The defect formation energy and gap between filled and empty levels given below for 10 point defects in crystals that contain molybdenum come from calculations with r2SCAN+D3(BJ) in GPAW 26.7.0.

```
crystal    crystal structure                                                      defect  defect formation energy (eV)  gap between filled and empty levels (eV)
Mo4Se5S3                  Cm            Se-on-S antisite (site 1 of 3), cell of 24 atoms                         0.474                                      0.93
Mo3TeSeS4                 Cm            Se-on-S antisite (site 2 of 4), cell of 27 atoms                         0.457                                      0.92
WMo3Se2S6                 Cm                   S vacancy (site 2 of 6), cell of 23 atoms                         3.597                                      0.33
MoSeS                  P-3m1                            S interstitial, cell of 37 atoms                         1.354                                      0.33
Mo4TeSeS6                 Cm                  Mo vacancy (site 4 of 4), cell of 23 atoms                         5.079                                      0.02
WMoTeSe3                P3m1        Mo vacancy (next to 3 Se and 3 Te), cell of 35 atoms                         4.219                                      0.00
WMoS4                  P-6m2                                Mo vacancy, cell of 23 atoms                         7.178                                      0.00
Mo2TeS3                 P3m1                            S interstitial, cell of 25 atoms                         1.382                                      0.00
Mo2TeSeS2               P3m1  Se-on-Mo antisite (next to 3 S and 3 Te), cell of 24 atoms                         4.907                                      0.00
WMoTeS3                 P3m1                         Te-on-Mo antisite, cell of 24 atoms                         5.060                                      0.00
```

The gap between filled and empty levels and the defect formation energy broadly move in opposite directions: a larger gap between filled and empty levels usually comes with a lower defect formation energy. A counterexample is the Mo vacancy in Mo4TeSeS6, whose gap between filled and empty levels (0.02 eV) is larger than that of the Mo vacancy in WMoTeSe3 (0.00 eV) but whose defect formation energy (5.079 eV) is higher than the value for the Mo vacancy in WMoTeSe3 (4.219 eV).

The defects are neutral, and their energies are for atoms exchanged with the pure elements.